The table lists the mean nearest-neighbour distance, elastic constant C33 and shear modulus of 17 crystals of space group P3m1, calculated with PET-OMat-S in UPET.

\begin{tabular}{lrrr}
\hline
crystal & mean nearest-neighbour distance (Å) & C33 (GPa) & shear modulus (GPa) \\
\hline
TaMo2CN2 & 2.19 & 702 & 188 \\
Hf2VCN2 & 2.18 & 430 & 158 \\
TaV2SiC2 & 2.17 & 369 & 135 \\
TaWC & 2.15 & 461 & 126 \\
V3Al2WC2 & 2.21 & 305 & 121 \\
TaNbCrMoC2 & 2.10 & 385 & 103 \\
NbVN & 2.07 & 370 & 88 \\
CoCu2Ru & 2.53 & 281 & 76 \\
Fe3Ni2Rh & 2.46 & 345 & 53 \\
Si4GeSn & 2.41 & 147 & 45 \\
Pt2RuMo3Si3 & 2.51 & 281 & 33 \\
Si5Ge5Pb2 & 2.46 & 105 & 32 \\
Al3Sb2P & 2.55 & 117 & 30 \\
Zn3Cd5SeS7 & 2.48 & 106 & 21 \\
Ge3TeSeS & 2.69 & 32 & 19 \\
Ag2PdSn & 2.80 & 129 & 15 \\
Mg3Zn2CdTe6 & 2.75 & 67 & 14 \\
\hline
\end{tabular}

Ag2PdSn had the largest mean nearest-neighbour distance in the table (2.80 Å), and NbVN had the smallest mean nearest-neighbour distance (2.07 Å). As a tendency, the mean nearest-neighbour distance was smaller for crystals with a higher shear modulus. One exception was TaMo2CN2: its shear modulus was higher than that of NbVN (188 GPa against 88 GPa), yet its mean nearest-neighbour distance was larger (2.19 Å against 2.07 Å).